**Calculated mean nearest-neighbour distance and minimum direct gap for sheets that contain chlorine**

Here you find 9 sheets that contain chlorine, each with its mean nearest-neighbour distance and minimum direct gap. These numbers come from rev-vdW-DF2 calculations run in Quantum ESPRESSO.

| crystal | form | mean nearest-neighbour distance (Å) | minimum direct gap (eV) |
|---|---|---|---|
| Ge2NCl | 2 layers | 2.151 | 1.154 |
| TiPbCl6 | single layer | 2.419 | 2.042 |
| ZrNCl | 2 layers | 2.340 | 2.111 |
| ZnGeCl6 | 2 layers | 2.345 | 2.315 |
| AgPb4ClO4 | 2 layers | 2.303 | 2.615 |
| PbCl2 | parallel, Cl over Cl | 2.924 | 3.312 |
| CdCl2 | 3 layers | 2.659 | 3.479 |
| MgCl2 | 4 layers | 2.514 | 5.553 |
| CaCl2 | 2 layers | 2.743 | 5.801 |

The largest mean nearest-neighbour distance in the table belongs to PbCl2, with 2.924 Å, and the smallest to Ge2NCl, with 2.151 Å. On the whole, a larger mean nearest-neighbour distance tends to come with a larger minimum direct gap. TiPbCl6 and AgPb4ClO4 go against this tendency. With a mean nearest-neighbour distance of 2.419 Å, TiPbCl6 is above AgPb4ClO4 (2.303 Å), while the minimum direct gap of TiPbCl6, 2.042 eV, is smaller than that of AgPb4ClO4, 2.615 eV. Likewise, PbCl2 does not follow the tendency when set beside MgCl2. Its mean nearest-neighbour distance (2.924 Å) is larger than that of MgCl2 (2.514 Å), while its minimum direct gap (3.312 eV) is smaller than that of MgCl2 (5.553 eV).